The maximum atomic spin moment and density of states near the Fermi level of point defects in crystals that contain oxygen

The table below lists the maximum atomic spin moment and density of states near the Fermi level of 10 point defects in crystals that contain oxygen, all calculated with r2SCAN in the unnamed code. Each structure had first been relaxed with PBEsol, a separate method from that used for the calculations themselves.

```
crystal    crystal structure                                      defect  max. spin moment of an atom (μB)  DOS within 0.4 eV of the Fermi level (states/eV per atom)
Sr2NbRuO6               I4/m   O vacancy (4-fold site), cell of 29 atoms                              0.97                                                      0.230
CaIrO3                  Cmcm                  Ta-doped, cell of 30 atoms                              0.40                                                      0.259
CdNi2O4               I4_1/a                  Li-doped, cell of 28 atoms                              0.81                                                      0.216
Sr2ZrRuO6               I4/m   O vacancy (4-fold site), cell of 29 atoms                              1.32                                                      0.230
Al2NiO4               spinel                Ni vacancy, cell of 27 atoms                              1.88                                                      0.148
Na2IrO3                 C2/m  Na vacancy (site 3 of 3), cell of 35 atoms                              0.53                                                      0.330
BaRuO3      cubic perovskite                  Pb-doped, cell of 35 atoms                              1.15                                                      0.299
NbV3O8                  C2/m                   W-doped, cell of 48 atoms                              1.16                                                      0.393
VPbO3                   P4mm   O vacancy (1-fold site), cell of 29 atoms                              1.73                                                      0.139
CoO                     R-3m                  Li-doped, cell of 28 atoms                              2.54                                                      0.412
```

In this table, the maximum atomic spin moment does not rise or fall in any consistent way with the density of states near the Fermi level. The maximum atomic spin moment spans the range from 0.40 μB for Ta-doped CaIrO3 to 2.54 μB for Li-doped CoO.